Ruthenium vacancies in crystals that contain ruthenium: defect formation energy, outward shift of the neighbours and maximum shift of a host atom

For 11 ruthenium vacancies in crystals that contain ruthenium, the defect formation energy, outward shift of the neighbours and maximum shift of a host atom given below were calculated at the r2SCAN level using the unnamed code.

| crystal | crystal structure | defect | defect formation energy (eV) | mean outward shift of neighbours (Å) | max. shift of a host atom (Å) |
|---|---|---|---|---|---|
| RuSi | CsCl type | Ru vacancy, cell of 31 atoms | 2.248 | −0.11 | 0.11 |
| RuWN | P4/nmm | Ru vacancy, cell of 23 atoms | 1.625 | −0.11 | 0.67 |
| RuB2 | Pmmn | Ru vacancy, cell of 23 atoms | 4.291 | −0.08 | 0.12 |
| Ru4Si3Ge | R3 | Ru vacancy (next to 1 Ge, 6 Ru and 6 Si), cell of 31 atoms | 1.639 | −0.06 | 0.21 |
| Al8CoCuRu2 | P4/mmm | Ru vacancy (next to 8 Al and 2 Co), cell of 23 atoms | 2.926 | −0.06 | 0.06 |
| Al7AgPt5Ru2 | R3m | Ru vacancy (site 1 of 2), cell of 44 atoms | 1.188 | −0.03 | 0.46 |
| TaNbRu6 | C2/m | Ru vacancy (next to 1 Nb, 8 Ru and 3 Ta), cell of 31 atoms | 2.347 | −0.02 | 0.09 |
| Ru3Mo | P6_3/mmc | Ru vacancy, cell of 23 atoms | 2.625 | −0.01 | 0.05 |
| TiAlRu2 | P4/mmm | Ru vacancy, cell of 31 atoms | 2.518 | −0.01 | 0.05 |
| RhRu11 | Amm2 | Ru vacancy (site 7 of 8), cell of 35 atoms | 2.790 | 0.00 | 0.04 |
| PtRu2 | Immm | Ru vacancy, cell of 26 atoms | 2.510 | 0.01 | 0.08 |

A larger maximum shift of a host atom is, for the most part, accompanied by a smaller outward shift of the neighbours. The tendency does not hold for the Ru vacancy in Al7AgPt5Ru2 and the Ru vacancy in RuSi. Although the Ru vacancy in Al7AgPt5Ru2 has a larger maximum shift of a host atom (0.46 Å, against 0.11 Å for the Ru vacancy in RuSi), its outward shift of the neighbours of −0.03 Å is larger than the −0.11 Å of the Ru vacancy in RuSi.